Minimum optical phonon frequency, bulk modulus, Debye temperature and Poisson's ratio for crystals of space group C2/m

For 11 crystals of space group C2/m, the minimum optical phonon frequency, bulk modulus, Debye temperature and Poisson's ratio were calculated in UPET with PET-MAD-S 1.6. The results are tabulated here.

```
crystal    min. optical phonon at Γ (cm⁻¹)  bulk modulus (GPa)  elastic Debye temperature (K)  Poisson's ratio
YSc4N5                               175.5              178.91                         812.78           0.1701
Sc3Al2N5                             123.4              212.50                         958.04           0.1844
ScBP2                                169.9              104.22                         607.41           0.2337
Zr5TiN6                              135.3              213.14                         637.71           0.2411
Y2ScInN4                             114.0              168.13                         574.99           0.2425
Ta5VC6                                38.2              252.49                         499.40           0.2566
TaMo5N6                              102.3              282.33                         602.67           0.2645
HfTiPt2S8                            -76.8               43.01                         241.19           0.2704
AlGaSe3                              -50.2               64.21                         304.75           0.2798
Ga6SbPSe4                             12.8               58.28                         257.20           0.2997
La2SeNF                               61.3               62.15                         261.64           0.3011
```

Where the minimum optical phonon frequency is higher, the Debye temperature is usually higher too. Compare ScBP2 and Sc3Al2N5: minimum optical phonon frequency 169.9 cm⁻¹ against 123.4 cm⁻¹, Debye temperature 607.41 K against 958.04 K. Despite the higher minimum optical phonon frequency, ScBP2 has the lower Debye temperature. Range of the minimum optical phonon frequency: from -76.8 cm⁻¹ for HfTiPt2S8 to 175.5 cm⁻¹ for YSc4N5. Phonon frequencies in the table that are negative are imaginary frequencies. Where one appears, the structure is unstable as given. Whether each crystal can actually be made is not settled by these calculations. Some are known only on paper.